# Formation energy and band gap for a set of crystals that contain zirconium

For 7 crystals that contain zirconium, the formation energy and band gap were calculated with PBE using the unnamed code. The values are given below. As is usual for PBE, the calculated band gaps are expected to be smaller than measured gaps.

```
crystal              formation energy (eV/atom)  band gap (eV)
ZrHfTi2Mo8 (P3m1)                         -0.05          0.000
Sr2ZrSnO6 (P4mm)                          -2.71          2.414
SrCa2Zr3O9 (P4/mmm)                       -3.16          3.304
SrCaZr2O6 (P4/mmm)                        -3.18          3.318
BaSrZrHfO6 (Pmmm)                         -3.28          3.431
Ba3Zr2O7 (I4/mmm)                         -3.17          3.167
ZrTi2Nb2N5 (Imm2)                         -1.40          0.000
```

The 4 crystals that contain strontium have a mean band gap of 3.117 eV. For the remaining crystals it is 1.056 eV. A larger band gap mostly goes together with a lower formation energy in this table. An exception is found for SrCa2Zr3O9 and Ba3Zr2O7: SrCa2Zr3O9 has the larger band gap of the two (3.304 eV against 3.167 eV), yet its formation energy is higher (-3.16 eV/atom against -3.17 eV/atom).